Using the unnamed code and r2SCAN, the outward shift of the neighbours, maximum atomic spin moment, maximum gap near the Fermi level and maximum shift of a host atom were calculated for 8 germanium vacancies, as listed in the table below.

| crystal | crystal structure | defect | mean outward shift of neighbours (Å) | max. spin moment of an atom (μB) | max. gap near the Fermi level (eV) | max. shift of a host atom (Å) |
|---|---|---|---|---|---|---|
| GeO2 | P4_2/mnm | Ge vacancy, cell of 47 atoms | 0.08 | 0.5 | 2.28 | 0.114 |
| Si2GeN4 | Imma | Ge vacancy, cell of 55 atoms | 0.07 | 0.5 | 1.40 | 0.133 |
| Ge2SiN4 | Pm | Ge vacancy (site 1 of 4), cell of 41 atoms | 0.02 | 0.6 | 2.12 | 0.283 |
| In2Ge2O7 | Fd-3m | Ge vacancy, cell of 43 atoms | 0.19 | 0.6 | 1.04 | 0.312 |
| Sr3GeO5 | P-43m | Ge vacancy, cell of 35 atoms | 0.34 | 0.7 | 1.33 | 0.342 |
| SiGe3O8 | C2 | Ge vacancy (site 2 of 2), cell of 23 atoms | -0.37 | 0.8 | 2.05 | 0.704 |
| LaYGeO5 | Pc | Ge vacancy (site 1 of 2), cell of 31 atoms | 0.30 | 0.7 | 2.40 | 0.999 |
| MgZnGe4O10 | Amm2 | Ge vacancy (site 2 of 2), cell of 47 atoms | 0.28 | 0.9 | 1.82 | 1.075 |

In general, where the maximum shift of a host atom is larger, the maximum atomic spin moment is larger too, with some exceptions. It does not hold for the Ge vacancy in LaYGeO5 and the Ge vacancy in SiGe3O8. Here the crystal with the larger maximum shift of a host atom, the Ge vacancy in LaYGeO5 (0.999 Å against 0.704 Å), is also the one whose maximum atomic spin moment is smaller (0.7 μB against 0.8 μB).